Crystals that contain oxygen: elastic constant C12, minimum optical phonon frequency, transverse speed of sound and shear modulus

The following table gives the calculated elastic constant C12, minimum optical phonon frequency, transverse speed of sound and shear modulus for each of 12 crystals that contain oxygen. All values were obtained with MACE-MPA-0 in MACE 0.3.16.

```
crystal              structure  C12 (GPa)  min. optical phonon at Γ (cm⁻¹)  transverse speed of sound (km/s)  shear modulus (GPa)
ZnSiBi2O6                   R3        113                             87.0                              1.74                25.59
AuAsO2                    R-3m         60                           -161.6                              1.79                26.59
SrCaPt3O8                  R3m        111                            119.0                              2.21                37.01
NaLaRu2O6               P4/mmm        127                             10.1                              2.78                47.36
SiGeSn2O8                  I-4        203                             90.1                              2.81                48.81
Li2NbCr3O8                R-3m         76                             91.1                              3.25                44.25
K2TaBiO6                P4/mmm         42                           -154.2                              3.50                80.12
SrLi2MgAsPO8                P3         64                             43.6                              3.54                45.95
K2HfRuO6                 Fm-3m         71                            143.8                              3.80                82.90
MgHfAl2O6                   R3        140                            182.9                              3.98                93.02
KSrNbPO6                 F-43m        123                            144.4                              4.24                90.78
KNbO3         cubic perovskite         70                           -217.9                              4.76               101.29
```

A general tendency may be observed here: the higher the transverse speed of sound, the higher, as a rule, the shear modulus. The tendency does not hold in every case. Compare Li2NbCr3O8 and NaLaRu2O6: the former has the higher transverse speed of sound (3.25 km/s against 2.78 km/s), but its shear modulus is lower (44.25 GPa against 47.36 GPa).

The highest shear modulus in the table belongs to KNbO3 (101.29 GPa), the lowest to ZnSiBi2O6 (25.59 GPa). The transverse speed of sound hardly distinguishes K2TaBiO6 (3.50 km/s) from SrLi2MgAsPO8 (3.54 km/s). The shear modulus, however, does: 80.12 GPa for K2TaBiO6, 45.95 GPa for SrLi2MgAsPO8. Grouping the table, we obtain a mean shear modulus of 88.77 GPa for the 4 crystals that contain potassium and of 46.07 GPa for all others. Where the table lists a negative phonon frequency, the frequency is in fact imaginary. We conclude that the structure, as given, is not stable.